**A table of electron–phonon coupling constant, electron mean free path at 300 K and phonon-limited resistivity at 300 K for crystals that contain carbon**

For 9 crystals that contain carbon, we calculate the electron–phonon coupling constant, electron mean free path at 300 K and phonon-limited resistivity at 300 K with PBEsol, running the calculations in the unnamed code, and collect the results in the table below. The mean atomic mass is simple arithmetic on the formula, not an output of the calculations.

```
crystal    structure  electron–phonon coupling λ  electron mean free path at 300 K (nm)  resistivity from phonons at 300 K (μΩ cm)  mean atomic mass (u)
Ti2GeC      P6_3/mmc                       0.321                                   8.76                                      16.07                  45.1
ZrVWC2           R3m                       0.363                                   7.68                                      21.24                  70.0
Ti4Al2CN       P-3m1                       0.413                                   7.62                                      30.02                  33.9
NbVCO           P3m1                       0.418                                   4.57                                      35.27                  43.0
ZrHf3CN3        Amm2                       0.524                                   7.77                                      12.52                  85.1
ZrMoC         I4_1md                       0.586                                   2.50                                      86.91                  66.4
TiTaNb2C4      I-4m2                       0.632                                   5.02                                      18.38                  57.8
Ta3NbC4         Cmmm                       0.768                                   4.47                                      17.98                  85.5
ZrHfCO        P4/mmm                       0.834                                   4.71                                      20.52                  74.4
```

The electron mean free path at 300 K ranges from 2.50 nm for ZrMoC up to 8.76 nm for Ti2GeC. The table shows an opposing tendency: a larger electron–phonon coupling constant usually goes with a shorter electron mean free path at 300 K.

With an electron–phonon coupling constant of 0.834, ZrHfCO outranks ZrMoC at 0.586. Its electron mean free path at 300 K, however, comes out longer: 4.71 nm for ZrHfCO against 2.50 nm for ZrMoC. ZrHf3CN3 likewise defies the tendency when set against Ti4Al2CN. Its electron–phonon coupling constant reaches 0.524, while Ti4Al2CN stops at 0.413. Yet the electron mean free path at 300 K of ZrHf3CN3, 7.77 nm, is longer than that of Ti4Al2CN, 7.62 nm. The electron–phonon coupling constant barely separates Ti4Al2CN (0.413) from NbVCO (0.418). The electron mean free path at 300 K does, with 7.62 nm against 4.57 nm. The mean electron mean free path at 300 K reaches 7.13 nm in the 3 crystals that contain titanium and 5.28 nm in the remaining crystals. These calculations do not show whether all of these crystals can actually be made, and some of them exist only on paper.